Table of volume per atom, density and formation energy for crystals that contain phosphorus

The table covers 9 crystals that contain phosphorus. Their volume per atom, density and formation energy were obtained from calculations with PBE in VASP 6.6.1. The mean atomic mass is not a result of the calculations. It follows from the formula.

| crystal | structure | volume per atom (Å³) | density (g/cm³) | mean atomic mass (u) | formation energy (eV/atom) |
|---|---|---|---|---|---|
| CoNiPCl | P3m1 | 15.854 | 4.819 | 46.01 | -0.12 |
| Al6Sb3As2P | Pm | 26.190 | 3.741 | 59.00 | -0.31 |
| Ga5SbAsPN2 | Cm | 18.594 | 5.397 | 60.43 | -0.13 |
| Ti2CoAuP2 | Pmn2_1 | 14.249 | 8.033 | 68.93 | -0.69 |
| Ga4In4As3P5 | Cm | 24.636 | 4.709 | 69.86 | -0.28 |
| NaScBi2P2 | Pm | 25.696 | 5.901 | 91.31 | -0.36 |
| CdHgPCl | P3m1 | 29.586 | 5.324 | 94.86 | -0.25 |
| In2SbP | Cm | 31.115 | 5.102 | 95.59 | -0.14 |
| Pb3As4P2I4 | P3m1 | 40.639 | 4.686 | 114.68 | 0.13 |

The volume per atom ranges from 14.249 Å³ for Ti2CoAuP2 to 40.639 Å³ for Pb3As4P2I4. Across the table, volume per atom and mean atomic mass largely rise together. The trend does not hold for Al6Sb3As2P compared with Ti2CoAuP2. With a volume per atom of 26.190 Å³ against 14.249 Å³, Al6Sb3As2P still has the lower mean atomic mass, 59.00 u against 68.93 u. The volume per atom of Al6Sb3As2P (26.190 Å³) is close to that of NaScBi2P2 (25.696 Å³). Their mean atomic masses, 59.00 u and 91.31 u, are not.